**The maximum zone-centre phonon frequency without LO shift, transverse speed of sound, elastic constant C11 and band gap of crystals that contain caesium**

The table lists the maximum zone-centre phonon frequency without LO shift, transverse speed of sound, elastic constant C11 and band gap of 8 crystals that contain caesium, calculated with PBE in VASP 6.6.1.

| crystal | max. phonon at Γ, no LO shift (cm⁻¹) | transverse speed of sound (km/s) | C11 (GPa) | band gap (eV) |
|---|---|---|---|---|
| CsLi6BiO6 (R-3m) | 528.0 | 3.22 | 149.56 | 1.483 |
| Cs3NbO8 (I-42m) | 880.1 | 1.52 | 53.43 | 2.851 |
| Cs2NaBiF6 (Fm-3m) | 426.5 | 1.77 | 50.45 | 5.033 |
| CsRbClF (P4mm) | 171.9 | 1.35 | 25.93 | 4.781 |
| CsRb3H2Br2 (I4/mmm) | 373.2 | 1.50 | 25.33 | 2.781 |
| CsRbICl (P4mm) | 89.4 | 1.17 | 17.59 | 4.059 |
| CsKICl (R3m) | 110.5 | 1.35 | 17.04 | 3.793 |
| Cs2SnCl6 (Fm-3m) | 279.7 | 1.19 | 13.46 | 2.666 |

The elastic constant C11 and the transverse speed of sound tend to increase together across the table. The tendency does not hold for Cs3NbO8 and Cs2NaBiF6: the elastic constant C11 of Cs3NbO8 is higher (53.43 GPa against 50.45 GPa), but its transverse speed of sound, 1.52 km/s, is lower than that of Cs2NaBiF6, 1.77 km/s.